### Computed Young's modulus, longitudinal speed of sound and Poisson's ratio for crystals that contain strontium

For 7 crystals that contain strontium, the table gives Young's modulus, longitudinal speed of sound and Poisson's ratio as calculated with r2SCAN+SOC in the unnamed plane-wave code.

```
crystal,structure,Young's modulus (GPa),longitudinal speed of sound (km/s),Poisson's ratio
SrBiIO2,Cmcm,57,3.3,0.268
SrBiBrO2,Cmcm,57,3.4,0.280
Sr3BiAs,Pm-3m,51,3.6,0.219
Sr3BiP,Pm-3m,56,3.8,0.209
Sr3BiN,Pm-3m,93,4.2,0.172
SrTaNO2,Pmc2_1,243,6.1,0.257
SrTaNO2,C2/m,278,6.5,0.259
```

On the whole, the crystals with a higher Young's modulus are also those with a higher longitudinal speed of sound, with some exceptions. Compare SrBiIO2 with Sr3BiAs: SrBiIO2 has the higher Young's modulus, 57 GPa against 51 GPa, and still its longitudinal speed of sound (3.3 km/s) is lower than that of Sr3BiAs (3.6 km/s). Replacing one element by the next heavier member of its group, as in Sr3BiN 93 GPa, Sr3BiP 56 GPa, Sr3BiAs 51 GPa, lowers the Young's modulus at every step. Taking the 3 crystals that contain nitrogen as one group, their mean Young's modulus is 205 GPa, against 55 GPa for the rest. Looking at the Young's modulus alone, the range runs from 51 GPa for Sr3BiAs to 278 GPa for SrTaNO2 (C2/m).